# Results for point defects in crystals that contain selenium, maximum gap near the Fermi level and distance to the site's neighbours

Calculated here with PBEsol in VASP 6.6.1: maximum gap near the Fermi level and distance to the site's neighbours of 8 point defects in crystals that contain selenium, one row per crystal.

<table>
<tr><th>crystal</th><th>crystal structure</th><th>defect</th><th>max. gap near the Fermi level (eV)</th><th>mean distance to neighbours (Å)</th></tr>
<tr><td>Ba3SeS2</td><td>P-6m2</td><td>8.33% La</td><td>1.827</td><td>3.0059</td></tr>
<tr><td>MgSe</td><td>zinc blende</td><td>I-doped, cell of 32 atoms</td><td>2.384</td><td>2.9821</td></tr>
<tr><td>Cd2SeS</td><td>P3m1</td><td>25% Cl</td><td>0.520</td><td>2.7547</td></tr>
<tr><td>Zn5SeS4</td><td>R3m</td><td>25% Cl</td><td>0.269</td><td>2.6252</td></tr>
<tr><td>CdSe</td><td>zinc blende</td><td>6.25% Mn</td><td>0.298</td><td>2.5028</td></tr>
<tr><td>MgSc2Se4</td><td>I4_1/amd</td><td>Bi-doped, cell of 28 atoms</td><td>0.828</td><td>2.7530</td></tr>
<tr><td>NaPt2Se3</td><td>P6_3mc</td><td>As-doped, cell of 24 atoms</td><td>0.280</td><td>2.4157</td></tr>
<tr><td>La2SeO2</td><td>P-3m1</td><td>S-doped, cell of 30 atoms</td><td>2.354</td><td>3.0560</td></tr>
</table>

On the whole, distance to the site's neighbours and maximum gap near the Fermi level rise together. Where the distance to the site's neighbours is larger, the maximum gap near the Fermi level is mostly larger too. Compared with I-doped MgSe, Ba3SeS2 with 8.33% La has a larger distance to the site's neighbours, 3.0059 Å against 2.9821 Å, and nevertheless a smaller maximum gap near the Fermi level, 1.827 eV against 2.384 eV.